The 17 films with (001) faces that contain oxygen in the table are listed with their electron affinity, ionisation energy and band gap. These were obtained from calculations with HSE06@PBE in GPAW. The crystal structures had been relaxed with PBE beforehand.

| crystal | crystal structure | film | electron affinity (eV) | ionisation energy (eV) | band gap (eV) |
|---|---|---|---|---|---|
| GeSnO4(001) | I4_1/a | 8.2 Å | 6.6 | 9.2 | 2.6 |
| Ga2O3(001) | C2/m | 11.4 Å | 5.6 | 8.2 | 2.6 |
| Al4GeO8(001) | C2/m | 22.8 Å | 4.2 | 7.9 | 3.7 |
| ZrGeSeO3(001) | – | 11 Å, Se at the surface | 4.0 | 5.2 | 1.2 |
| Hf2S3O(001) | P2_1 | 6.6 Å | 3.8 | 6.5 | 2.7 |
| NbInO4(001) | P2/c | 5.2 Å | 3.8 | 8.2 | 4.4 |
| WPbO4(001) | I4_1/a | 12.2 Å | 3.6 | 8.2 | 4.6 |
| MgSiO3(001) | C2/c | 9.9 Å | 2.8 | 7.5 | 4.8 |
| Mg2ZnO3(001) | Immm | 13.6 Å | 2.7 | 5.8 | 3.1 |
| LuTaO4(001) | P2/c | 7.9 Å | 2.6 | 7.6 | 5.0 |
| ZrSiO4(001) | I4_1/a | 8.0 Å | 2.6 | 8.7 | 6.1 |
| HfSiO4(001) | P2_1/c | 5.0 Å | 2.4 | 7.4 | 5.0 |
| ZrO2(001) | I4_1/amd | 16.2 Å | 2.1 | 7.2 | 5.0 |
| Na2SO4(001) | Fddd | 6.2 Å | 2.0 | 8.4 | 6.3 |
| BaO2(001) | I4/mmm | 10.4 Å | 1.6 | 5.7 | 4.1 |
| MgO(001) | rock salt | 17.0 Å | 1.4 | 6.5 | 5.1 |
| CaO(001) | rock salt | 9.7 Å | 1.0 | 5.3 | 4.3 |

The electron affinity ranges from 1.0 eV for CaO(001) to 6.6 eV for GeSnO4(001). Crystals with a larger electron affinity mostly have a smaller band gap. Compare ZrSiO4(001) with CaO(001): the electron affinity is 2.6 eV and 1.0 eV, so ZrSiO4(001) has the larger electron affinity. The band gap of ZrSiO4(001) (6.1 eV) is nevertheless larger than that of CaO(001) (4.3 eV). For the 3 crystals that contain germanium, the electron affinity averages 4.9 eV, compared with 2.7 eV for all others.